Each of the 10 point defects in crystals that contain sulfur in the table has been treated with CHGNet 0.3.0 in the chgnet package, and the change in volume per atom and distance to the site's neighbours given there are the results of these calculations.

| crystal | crystal structure | defect | change in volume (%) | mean distance to neighbours (Å) |
|---|---|---|---|---|
| Ni3Sn2S2 | R-3m | 25% As | -2.972 | 2.764 |
| TlBiS2 | R-3m | 25% P, +1.5% biaxial strain in the (0001) plane | -2.419 | 2.960 |
| AgGaS2 | I-42d | Al-doped, cell of 64 atoms | -0.193 | 2.286 |
| FeS2 | Pa-3 | 12.5% P | 0.183 | 2.248 |
| MgS | rock salt | 6.25% As | 0.981 | 2.730 |
| MgIn2S4 | spinel | Br-doped, cell of 28 atoms | 1.679 | 2.974 |
| Ag2SO3 | P2_1/c | Sb-doped, cell of 48 atoms | 1.796 | 1.969 |
| Zn3SeS2 | Cm | 8.33% Sb | 1.823 | 2.565 |
| GaCuSeS | Cc | 25% Cd, +0.75% biaxial strain in the (001) plane | 4.608 | 2.599 |
| ZnS | wurtzite | 12.5% Sb | 5.548 | 2.720 |

No crystal in the table exceeds ZnS with 12.5% Sb in change in volume per atom (5.548 %), and none falls below Ni3Sn2S2 with 25% As (-2.972 %). No clear relation between change in volume per atom and distance to the site's neighbours emerges from this table. Between Sb-doped Ag2SO3 and Zn3SeS2 with 8.33% Sb, the change in volume per atom hardly differs (1.796 % compared with 1.823 %), while the distance to the site's neighbours differs markedly (1.969 Å compared with 2.565 Å).